The following table brings together 11 crystals that contain nitrogen, with density, mean nearest-neighbour distance and effective hole mass for each, as calculated with r2SCAN+rVV10 in the program VASP.

| crystal | structure | density (g/cm³) | mean nearest-neighbour distance (Å) | hole mass (mₑ) |
|---|---|---|---|---|
| NaN3 | R-3m | 1.945 | 1.4997 | 2.1 |
| AlBN2 | Pmm2 | 2.544 | 1.5335 | 1.7 |
| Ge2N2O | Imm2 | 4.624 | 1.7887 | 1.4 |
| Hf3N4 | I-43d | 9.248 | 2.0448 | 1.3 |
| ScB2N3 | Fmm2 | 3.047 | 1.5451 | 1.1 |
| AlB2AsN2 | Cm | 2.983 | 1.6060 | 1.1 |
| GaB2N3 | Cmcm | 3.769 | 1.5036 | 0.8 |
| Al5GaN6 | P31m | 3.798 | 1.8891 | 0.7 |
| LuYGaN3 | Imm2 | 8.312 | 2.2410 | 0.5 |
| Y6ScGaN8 | P2/m | 5.819 | 2.3502 | 0.4 |
| Y6ScAlN8 | P2/m | 5.552 | 2.3508 | 0.4 |

A mean effective hole mass of 0.4 mₑ for the 3 crystals that contain yttrium stands against 1.3 mₑ for all the others. In most cases, the crystals with the larger effective hole mass turn out to be the ones with the smaller mean nearest-neighbour distance. Not every crystal follows suit. Although Ge2N2O exceeds GaB2N3 in effective hole mass, with 1.4 mₑ against 0.8 mₑ, its mean nearest-neighbour distance of 1.7887 Å is larger than that of GaB2N3, which is 1.5036 Å. It is worth keeping in mind that such calculations do not reveal whether every one of these crystals can be synthesised. Some are known only as theoretical structures.